This table covers 11 crystals of space group P2/m that contain silver. The columns give lattice parameter b, density and lattice parameter a, calculated with PBEsol in the unnamed plane-wave code. The mean atomic mass is not a calculated result. It follows from the formula.

| crystal | mean atomic mass (u) | b (Å) | density (g/cm³) | a (Å) |
|---|---|---|---|---|
| Al5Ag | 40.46 | 2.89 | 4.1 | 4.7757 |
| Fe3Ag4Pd3Pt2 | 109.04 | 3.80 | 12.3 | 5.5765 |
| InAgPBr | 83.39 | 3.91 | 6.4 | 6.8777 |
| Co2CuAgSn4 | 95.52 | 4.02 | 8.7 | 5.1950 |
| Ni2CuAgSn4 | 95.46 | 4.02 | 8.6 | 5.2061 |
| CoNiCuAgSn4 | 95.49 | 4.04 | 8.7 | 5.1628 |
| In2Ag9Sb | 110.19 | 4.14 | 10.1 | 5.8994 |
| GaIn2Ag9 | 105.85 | 4.15 | 10.2 | 5.7920 |
| In2Ag9Bi | 117.45 | 4.16 | 10.6 | 5.9411 |
| Ti2NbCo4Ag | 66.53 | 4.19 | 8.5 | 7.2466 |
| TiNb5Co8Ag2 | 74.98 | 4.25 | 9.2 | 7.3286 |

TiNb5Co8Ag2 has the largest lattice parameter b in the table, 4.25 Å. The smallest lattice parameter b belongs to Al5Ag, with 2.89 Å. A larger lattice parameter a mostly goes with a larger lattice parameter b. Fe3Ag4Pd3Pt2 and CoNiCuAgSn4 break the trend. The lattice parameter a is larger for Fe3Ag4Pd3Pt2 (5.5765 Å) than for CoNiCuAgSn4 (5.1628 Å). The lattice parameter b is smaller for Fe3Ag4Pd3Pt2 (3.80 Å) than for CoNiCuAgSn4 (4.04 Å).